### Computed effective hole mass and band gap for crystals of space group Imm2

The following table holds 8 crystals of space group Imm2 together with their effective hole mass and band gap, all calculated by me with SCAN in VASP 6.6.1. I did not relax the structures again, as this had been done beforehand with PBEsol.

| crystal | hole mass (mₑ) | band gap (eV) |
|---|---|---|
| SiGe2SnO8 | 1.345 | 2.339 |
| ScGaInN3 | 0.821 | 1.431 |
| YScAlN3 | 0.431 | 0.973 |
| Al5As4P | 0.419 | 1.716 |
| Zn3Se2S | 0.311 | 2.044 |
| B7As2P3N2 | 0.300 | 0.328 |
| Al5Sb4P | 0.295 | 0.942 |
| Al2Ga2InSb5 | 0.078 | 0.425 |

In this table SiGe2SnO8 has the largest effective hole mass, 1.345 mₑ, and Al2Ga2InSb5 the smallest, 0.078 mₑ. In most cases, the crystal with the larger band gap also has the larger effective hole mass. I note an exception in Zn3Se2S and ScGaInN3: Zn3Se2S has the larger band gap (2.044 eV, against 1.431 eV for ScGaInN3), while its effective hole mass of 0.311 mₑ is smaller than the 0.821 mₑ of ScGaInN3. Averaged over the 4 crystals that contain aluminium, the effective hole mass is 0.306 mₑ. The remaining crystals average 0.694 mₑ.